This page gives calculated density of states near the Fermi level and maximum atomic spin moment for 15 point defects in crystals that contain oxygen. The calculations were done in SIESTA at the WC level. The structures used here come from an earlier relaxation with PBEsol.

| crystal | crystal structure | defect | DOS within 0.4 eV of the Fermi level (states/eV per atom) | max. spin moment of an atom (μB) |
|---|---|---|---|---|
| Mg2ZnCuO4 | P-6m2 | Zn vacancy, cell of 31 atoms | 0.25 | 0.5 |
| Ba2NbFeO6 | P4/mmm | 25% La | 0.25 | 3.4 |
| KLaTaFeO6 | P4mm | 16.7% N | 0.25 | 2.8 |
| NbVO4 | P2_1/c | Nb vacancy, cell of 35 atoms | 0.35 | 1.5 |
| CoPtO2 | R-3m | Fe-doped, cell of 28 atoms | 0.36 | 0.8 |
| Al2NiO4 | spinel | Ag-doped, cell of 28 atoms | 0.38 | 1.7 |
| NiAg2O2 | R-3m | 12.5% N | 0.40 | 0.6 |
| HfTi2WO8 | Pmm2 | V-doped, cell of 24 atoms | 0.41 | 1.5 |
| MgFe4GeO8 | F-43m | O vacancy (next to 3 Fe and 1 Mg), cell of 27 atoms | 0.43 | 3.8 |
| TiVO4 | Cmmm | O vacancy (next to 2 Ti and 1 V), cell of 23 atoms | 0.46 | 1.4 |
| VO2 | P4_2/mnm | W-doped, +1.6% biaxial strain in the (001) plane, cell of 24 atoms | 0.46 | 1.2 |
| CsGaRe2O6 | P4/mmm | 16.7% N | 0.47 | 0.3 |
| NbV3O8 | C2/m | W-doped, cell of 48 atoms | 0.49 | 1.3 |
| Sr2Co2O5 | P4/mmm | 5% N | 0.56 | 2.2 |
| LiVO2 | P4/mmm | Pd-doped, cell of 32 atoms | 0.57 | 1.4 |

In this table the maximum atomic spin moment and the density of states near the Fermi level do not seem to be related in any clear way.